**Density and mean nearest-neighbour distance across crystals of four elements**

For 10 crystals of four elements I calculated the density and mean nearest-neighbour distance with SevenNet-0, using SevenNet 0.13.0. The results are in the table below. The mean atomic mass column comes from the chemical formula alone.

| crystal | structure | mean atomic mass (u) | density (g/cm³) | mean nearest-neighbour distance (Å) |
|---|---|---|---|---|
| LiTi2BiO6 | R3 | 41 | 5.7 | 1.949 |
| BaZrAl2O6 | P4/mmm | 38 | 5.8 | 2.018 |
| Mg2ZnCoF8 | P-1 | 27 | 3.8 | 2.024 |
| NaLaHf2O6 | I-42m | 61 | 7.6 | 2.176 |
| Zn6TeSeS4 | P3m1 | 61 | 4.5 | 2.397 |
| Zr2TiNbSi4 | Pm | 54 | 5.5 | 2.552 |
| CaZrAl2Se6 | I-42m | 66 | 4.9 | 2.603 |
| MnZnAl9Mo | P-6m2 | 38 | 4.0 | 2.618 |
| Cs4HCl2F | Cmmm | 78 | 3.6 | 3.140 |
| Cs2RbSn3Br9 | P-3m1 | 95 | 3.9 | 3.180 |

I see a general tendency for a higher mean atomic mass to go with a larger mean nearest-neighbour distance. One exception is NaLaHf2O6: its mean atomic mass is higher than that of MnZnAl9Mo (61 u against 38 u), yet its mean nearest-neighbour distance is smaller (2.176 Å against 2.618 Å).

Calculations of this kind don't show whether all of these crystals can be made. Some of them exist only on paper.